Iron-doped crystals that contain boron: distance to the site's neighbours, substitution energy, change in volume per atom and density of states near the Fermi level

The table holds distance to the site's neighbours, substitution energy, change in volume per atom and density of states near the Fermi level for 6 iron-doped crystals that contain boron. The values come from r2SCAN calculations run in the unnamed plane-wave code.

| crystal | crystal structure | defect | mean distance to neighbours (Å) | substitution energy (eV) | change in volume (%) | DOS within 0.4 eV of the Fermi level (states/eV per atom) |
|---|---|---|---|---|---|---|
| CoNiB | Ima2 | Fe-doped, cell of 24 atoms | 2.46 | −0.22 | 0.651 | 0.7 |
| ThNi2B2C | I4/mmm | Fe-doped, cell of 30 atoms | 2.05 | 0.79 | −0.080 | 0.5 |
| ThIr3B2 | P6/mmm | Fe-doped, cell of 36 atoms | 2.18 | 1.26 | −0.885 | 0.4 |
| ThWB4 | Cmmm | Fe-doped, cell of 24 atoms | 2.44 | 0.45 | −0.790 | 0.2 |
| ThReB4 | Cmmm | Fe-doped, cell of 24 atoms | 2.43 | 0.35 | −0.664 | 0.2 |
| Ru2B3 | P6_3/mmc | Fe-doped, cell of 40 atoms | 2.12 | 1.04 | −0.990 | 0.2 |

Substitution energy ranges from −0.22 eV for Fe-doped CoNiB to 1.26 eV for Fe-doped ThIr3B2. Change in volume per atom and substitution energy tend to move in opposite directions in this table. An exception: Fe-doped ThNi2B2C, with change in volume per atom −0.080 %, has a substitution energy of 0.79 eV, while Fe-doped ThWB4, with change in volume per atom −0.790 %, has 0.45 eV. So Fe-doped ThNi2B2C has the larger change in volume per atom, but its substitution energy is higher.

All defects here are neutral. Energies are given for atom exchange with the pure elements.